**Calculated electron affinity, ionisation energy and minimum direct gap of films that contain indium**

This table holds electron affinity, ionisation energy and minimum direct gap for 8 films that contain indium. The calculations used HSE06@PBE as implemented in GPAW. Before the calculations, the structures were relaxed with r2SCAN.

```
crystal         crystal structure    film  electron affinity (eV)  ionisation energy (eV)  minimum direct gap (eV)
KInS2(11-20)                 R-3m   5.8 Å                     2.6                    5.30                    2.713
GaIn2AsP2(010)               Imm2  18.4 Å                     3.9                    5.33                    1.402
Ga2InAsP2(010)                 Cm   8.0 Å                     3.7                    5.60                    2.023
GaIn3P4(010)                   Cm   4.1 Å                     3.4                    6.05                    2.718
InAlN2(100)                Pna2_1   8.6 Å                     4.0                    6.10                    2.194
AlGaInP3(010)                  Cm   3.9 Å                     3.4                    6.17                    2.940
GaInS3(11-20)                 R3c  12.7 Å                     4.9                    7.30                    2.411
In2O3(001)                   C2/m  19.8 Å                     5.5                    7.79                    2.345
```

- The electron affinity is largest for In2O3(001), with 5.5 eV, and smallest for KInS2(11-20), with 2.6 eV.
- The ionisation energy and the electron affinity mostly go together: a higher ionisation energy usually means a larger electron affinity.
- Compare AlGaInP3(010) and GaIn2AsP2(010). AlGaInP3(010) has a higher ionisation energy (6.17 eV, against 5.33 eV for GaIn2AsP2(010)), but a smaller electron affinity (3.4 eV, against 3.9 eV).
- The ionisation energy of KInS2(11-20) is 5.30 eV, close to the 5.33 eV of GaIn2AsP2(010). Yet the electron affinity is 2.6 eV for KInS2(11-20) and 3.9 eV for GaIn2AsP2(010).